**Crystals of three elements: computed maximum zone-centre phonon frequency without LO shift and band gap**

The following maximum zone-centre phonon frequency without LO shift and band gap of 15 crystals of three elements were calculated with SIESTA at the AM05 level. The mean atomic mass is not a calculated result but follows from the formula.

```
crystal	max. phonon at Γ, no LO shift (cm⁻¹)	mean atomic mass (u)	band gap (eV)
Pb2TeSe (P3m1)	120.5	155	1.03
KHgAs (P6_3mc)	161.8	105	0.00
AgInTe2 (I-42d)	165.2	119	0.16
KMgBi (P4/nmm)	253.2	91	0.46
In2SbP (P-4m2)	274.4	96	0.00
CsSe3Cl (R3m)	287.0	81	0.98
CdSiBi2 (I-42d)	297.6	140	0.00
AlRu2Mo (Heusler)	327.9	81	0.00
GaInP2 (R3m)	351.1	62	0.69
MgSiSb2 (P3m1)	352.0	74	0.00
AlCuTe2 (R3m)	367.8	86	0.00
Sc2SeO2 (I4/mmm)	599.3	40	1.17
HfWO4 (P4/mmm)	639.6	71	0.00
TiSnO4 (Cmmm)	753.8	38	1.51
TiSiO4 (F-43m)	1062.2	23	4.10
```

The maximum zone-centre phonon frequency without LO shift of TiSiO4, 1062.2 cm⁻¹, is the highest maximum zone-centre phonon frequency without LO shift listed, while that of Pb2TeSe, 120.5 cm⁻¹, is the lowest maximum zone-centre phonon frequency without LO shift. Crystals with a higher maximum zone-centre phonon frequency without LO shift mostly have a lower mean atomic mass, though not without exception. Compare CdSiBi2 with KMgBi: the maximum zone-centre phonon frequency without LO shift is 297.6 cm⁻¹ against 253.2 cm⁻¹, while the mean atomic mass is 140 u against 91 u, so the mean atomic mass of CdSiBi2 is higher despite its higher maximum zone-centre phonon frequency without LO shift. The comparison of AlCuTe2 with GaInP2 gives one more exception. Although AlCuTe2 has the higher maximum zone-centre phonon frequency without LO shift of the two, 367.8 cm⁻¹ against 351.1 cm⁻¹, its mean atomic mass of 86 u is higher than the 62 u found for GaInP2. The mean maximum zone-centre phonon frequency without LO shift is 763.7 cm⁻¹ for the 4 crystals that contain oxygen and 269.0 cm⁻¹ for all others.